Listed are 10 crystals that contain sulfur and their elastic constant C13, shear modulus, elastic constant C44 and elastic constant C33. The calculations used Stillinger-Weber and were carried out in LAMMPS.

| crystal | structure | C13 (GPa) | shear modulus (GPa) | C44 (GPa) | C33 (GPa) |
|---|---|---|---|---|---|
| Hg3Te2S | P3m1 | 36 | 16.11 | 15 | 76 |
| Cd4Hg4Te3Se4S | R3m | 32 | 20.98 | 19 | 83 |
| Hg2SeS | P-4m2 | 49 | 21.27 | 26 | 80 |
| ZnS | wurtzite | 63 | 22.23 | 20 | 112 |
| Cd3Hg3Se5S | P3m1 | 34 | 25.62 | 23 | 95 |
| Zn2HgSe2S | I-4m2 | 58 | 27.18 | 35 | 102 |
| Cd3TeSeS | P3m1 | 30 | 27.50 | 26 | 97 |
| CdZnS2 | P-4m2 | 51 | 33.39 | 32 | 107 |
| Cd4Se3S | P3m1 | 30 | 33.50 | 31 | 106 |
| Cd5Se2S3 | I-4m2 | 37 | 36.92 | 42 | 99 |

There is a broad trend in the table. A higher elastic constant C44 tends to go with a higher shear modulus, though not in every case. Compare Zn2HgSe2S with Cd4Se3S. With 35 GPa against 31 GPa, Zn2HgSe2S has the higher elastic constant C44. Its shear modulus, however, is lower, at 27.18 GPa against 33.50 GPa. The elastic constant C44 ranges from 15 GPa for Hg3Te2S to 42 GPa for Cd5Se2S3. These results say nothing about whether each crystal can actually be made. Some are known only from calculations.